Values of density and mean nearest-neighbour distance for 16 crystals that contain germanium are given below. They were computed with VASP 6.6.1 using AM05. Mean atomic masses are obtained from the formulas and are independent of the calculations.

| crystal | structure | density (g/cm³) | mean nearest-neighbour distance (Å) | mean atomic mass (u) |
|---|---|---|---|---|
| Hf3Co3Si2Ge | P-6 | 10.954 | 2.487 | 93.5 |
| Si7Ge | Pmm2 | 2.736 | 2.358 | 33.7 |
| Ga4Ge2SeS | I-4 | 4.853 | 2.436 | 66.9 |
| GeO2 | P6_3/mmc | 2.784 | 1.718 | 34.9 |
| NbMoSi2Ge2 | Cm | 7.403 | 2.654 | 65.0 |
| NbWMo2Si4Ge4 | P1 | 8.442 | 2.632 | 72.6 |
| GeS | R3m | 4.465 | 2.544 | 52.3 |
| SiGe | P3m1 | 3.884 | 2.391 | 50.4 |
| Ti3GeC2 | P6_3/mmc | 5.542 | 2.200 | 40.0 |
| GeSb2S4 | I-4m2 | 4.673 | 2.687 | 63.5 |
| GeC7 | P-43m | 4.561 | 1.647 | 19.6 |
| Si2Ge2PbC | P3m1 | 6.371 | 2.274 | 70.1 |
| TiCo6Si2Ge4 | P-6m2 | 7.921 | 2.378 | 57.6 |
| GeC | zinc blende | 5.803 | 1.989 | 42.3 |
| K2BaGeO4 | I-4 | 3.589 | 2.110 | 44.0 |
| Zr2TiGeO8 | I-4 | 5.665 | 1.867 | 35.9 |

Mean nearest-neighbour distance ranges from 1.647 Å for GeC7 to 2.687 Å for GeSb2S4. The data show a general tendency for mean nearest-neighbour distance to increase as mean atomic mass increases.

Si2Ge2PbC departs from the tendency relative to GeS: mean atomic mass 70.1 u against 52.3 u, mean nearest-neighbour distance 2.274 Å against 2.544 Å. Its mean nearest-neighbour distance is thus smaller although its mean atomic mass is higher. Another case: Hf3Co3Si2Ge has a higher mean atomic mass than GeSb2S4 (93.5 u vs. 63.5 u), while the mean nearest-neighbour distance of Hf3Co3Si2Ge (2.487 Å) is smaller than that of GeSb2S4 (2.687 Å).